The workflow computed density of states near the Fermi level and net spin moment per atom for 8 crystals that contain cobalt. It used PBE as the method and CP2K 2026.2 as the program. The results are collected in the following table. The structures used here come from a prior relaxation with PBEsol. Unlike the other values, the mean atomic mass requires no calculation. The formula determines it.

```
crystal             mean atomic mass (u)  DOS within 0.2 eV of the Fermi level (states/eV per atom)  net moment per atom (μB)
Co2Ir (CdI2 type)                 103.36                                                       2.10                     0.000
CoPd3Pt2Si3 (Pm)                   94.73                                                       0.59                     0.000
CoAgMo6 (Pm-3)                     92.81                                                       1.24                     0.000
In2CoNi (P4/mmm)                   86.82                                                       0.46                     0.197
Fe5CoCuPt (P4/mmm)                 74.60                                                       0.75                     1.933
La2CoO4 (I4/mmm)                   57.25                                                       0.33                     0.315
Fe2Co (Fmmm)                       56.87                                                       0.60                     2.280
Fe3CoB4 (Imm2)                     33.71                                                       0.52                     0.543
```

Of the crystals in the table, 3 contain iron. Their mean net spin moment per atom is 1.585 μB. For the rest the mean is 0.102 μB. As a rule, the mean atomic mass is lower in crystals whose net spin moment per atom is larger. Compare Fe5CoCuPt with La2CoO4. The net spin moment per atom is 1.933 μB for Fe5CoCuPt and 0.315 μB for La2CoO4, so it is larger for Fe5CoCuPt. The mean atomic mass is 74.60 u for Fe5CoCuPt and 57.25 u for La2CoO4, which is higher for Fe5CoCuPt.